### Computed densities of states near the Fermi level of crystals of space group P-6m2

For 7 crystals of space group P-6m2 I calculated the densities of states near the Fermi level with LDA, running the calculations in Quantum ESPRESSO. The results are in the table that follows. The crystal structures used here had already been relaxed with r2SCAN+D3(BJ). The mean atomic mass is given by the formula and does not depend on the calculations.

```
crystal,DOS within 0.2 eV of the Fermi level (states/eV per atom),mean atomic mass (u)
NbMoS4,0.454,53
Ga2CuSiO6,0.209,33
ZnGa2GeO6,0.067,37
HfMoS4,0.209,67
ReWSe2S2,0.437,99
TaMoS4,0.406,68
YNbTe2Se2,0.961,99
```

I find the highest density of states near the Fermi level for YNbTe2Se2, 0.961 states/eV per atom, and the lowest for ZnGa2GeO6, 0.067 states/eV per atom. On the whole, the density of states near the Fermi level is higher where the mean atomic mass is higher, though not in every case. TaMoS4 and NbMoS4 go against this: with 68 u against 53 u, TaMoS4 has the higher mean atomic mass, while its density of states near the Fermi level (0.406 states/eV per atom) is lower than that of NbMoS4 (0.454 states/eV per atom).